Crystals of space group Fd-3m: elastic constant C11 and bulk modulus

Each row of the table is one of 6 crystals of space group Fd-3m. The columns hold elastic constant C11 and bulk modulus. These were obtained from calculations with PET-MAD-S 1.6 in UPET.

```
crystal  C11 (GPa)  bulk modulus (GPa)
LiGa            75                  48
SnSe2           59                  39
GeO2           152                 128
SnO2           103                  93
TiS2            85                  52
SnS2            72                  47
```

For GeO2, the elastic constant C11 is 152 GPa. No other crystal in the table reaches this value. At the other end, SnSe2 has the lowest elastic constant C11, 59 GPa. Sorting the table by bulk modulus also sorts it by elastic constant C11. No crystal is out of place. The series SnO2 103 GPa, SnS2 72 GPa, SnSe2 59 GPa replaces one element by the next one down its group. Each step lowers the elastic constant C11.